My calculations with HSE06@PBE in GPAW gave the electron affinity, band gap and ionisation energy of the 9 films with (001) faces shown in the table. The atomic positions and cell shapes come from a relaxation that I had done before with r2SCAN.

| crystal | crystal structure | film | electron affinity (eV) | band gap (eV) | ionisation energy (eV) |
|---|---|---|---|---|---|
| NaH(001) | rock salt | 11.9 Å | 0.80 | 4.10 | 4.904 |
| HfO2(001) | P4_2/mnm | 4.8 Å | 1.86 | 4.11 | 5.970 |
| CaSe(001) | rock salt | 8.8 Å | 1.90 | 3.44 | 5.344 |
| MgF2(001) | Pa-3 | 9.9 Å | 2.13 | 7.93 | 10.056 |
| PbSe(001) | rock salt | 6.2 Å | 2.93 | 1.88 | 4.812 |
| Si(001) | diamond | 5.4 Å, H-capped | 3.06 | 2.73 | 5.784 |
| MgGeO3(001) | Pnma | 5.0 Å | 3.56 | 3.93 | 7.488 |
| CsI3(001) | Pnma | 10.5 Å | 3.79 | 2.77 | 6.559 |
| SiGeO4(001) | P-42_1m | 5.6 Å | 4.48 | 4.92 | 9.395 |

I found the highest ionisation energy for MgF2(001), at 10.056 eV, while the lowest belongs to PbSe(001), at 4.812 eV. In general I found that a larger band gap goes together with a higher ionisation energy, but not in every case. An example that breaks the pattern is NaH(001) compared with CsI3(001). Its band gap (4.10 eV) is larger than that of CsI3(001) (2.77 eV), and still its ionisation energy (4.904 eV) is lower than the 6.559 eV of CsI3(001). HfO2(001) is another exception: its band gap is larger than that of MgGeO3(001) (4.11 eV against 3.93 eV), but its ionisation energy is lower (5.970 eV against 7.488 eV).